# Films that contain gallium, calculated work function and density of states near the Fermi level

Listed are 15 films that contain gallium with their work function and density of states near the Fermi level, as calculated with PBE in GPAW 26.7.0.

| crystal | crystal structure | film | work function (eV) | DOS within 0.2 eV of the Fermi level (states/eV per atom) |
|---|---|---|---|---|
| Ga9SnPb2(010) | – | 8 Å, Pb at the surface | 4.0 | 0.3 |
| Ga3Sn(010) | Cm | 10.5 Å | 4.0 | 0.2 |
| Al2GaNi3(11-20) | – | 8 Å, Ga at the surface | 4.4 | 0.6 |
| MnGaNi2(100) | I4/mmm | 3.8 Å | 4.3 | 0.6 |
| AlGaCd(001) | – | 9 Å, Cd at the surface | 3.8 | 0.4 |
| TaNbGa6(110) | Cmme | 4.6 Å | 4.2 | 0.6 |
| TiGa3(100) | I4/mmm | 9.5 Å | 4.4 | 0.7 |
| Ta2Ga3(100) | – | 10 Å, Ga at the surface | 4.2 | 0.6 |
| GaSn(10-10) | NiAs type | 11.5 Å | 3.9 | 0.4 |
| Li2Y3Ga4(11-20) | – | 13 Å, Li at the surface | 3.6 | 0.8 |
| Ti2GaSi(010) | Pmc2_1 | 10.2 Å | 4.2 | 1.1 |
| La3Ga(111) | Cu3Au type | 8.6 Å | 3.0 | 1.3 |
| SrZrGaSb(010) | Amm2 | 6.3 Å | 3.3 | 1.2 |
| Zn2GaNi3(110) | P4/mmm | 5.9 Å | 4.6 | 0.6 |
| Ga2InAg3(100) | – | 7 Å, Ga at the surface | 4.3 | 0.4 |

The density of states near the Fermi level is highest for La3Ga(111), at 1.3 states/eV per atom, and lowest for Ga3Sn(010), at 0.2 states/eV per atom. The work function varies without clear regard to the density of states near the Fermi level. The 3 crystals that contain tin have a mean density of states near the Fermi level of 0.3 states/eV per atom, the others one of 0.7 states/eV per atom.